Results for crystals of space group Cmmm that contain oxygen: density, volume per atom and band gap

Below are density, volume per atom and band gap of 7 crystals of space group Cmmm that contain oxygen. All values come from rev-vdW-DF2 calculations run in VASP 6.6.1.

| crystal | density (g/cm³) | volume per atom (Å³) | band gap (eV) |
|---|---|---|---|
| SiCO4 | 3.800 | 7.580 | 2.10 |
| NbBO4 | 4.877 | 9.517 | 0.89 |
| VBO4 | 4.169 | 8.348 | 0.17 |
| NiWO4 | 8.037 | 10.556 | 0.00 |
| PdWO4 | 7.744 | 12.661 | 0.00 |
| NbWO4 | 8.098 | 11.646 | 0.00 |
| W2O5 | 8.136 | 13.052 | 0.00 |

As a rule, though not without exceptions, a crystal with a higher density also has a larger volume per atom. Not every pair follows this. For NiWO4 the density is 8.037 g/cm³, for PdWO4 it is 7.744 g/cm³, yet the volume per atom of NiWO4, at 10.556 Å³, is smaller than the 12.661 Å³ of PdWO4. Mean atomic mass in u, divided by volume per atom in Å³, then times 1.6605: that is the density in g/cm³. The volume per atom ranges from 7.580 Å³ for SiCO4 to 13.052 Å³ for W2O5.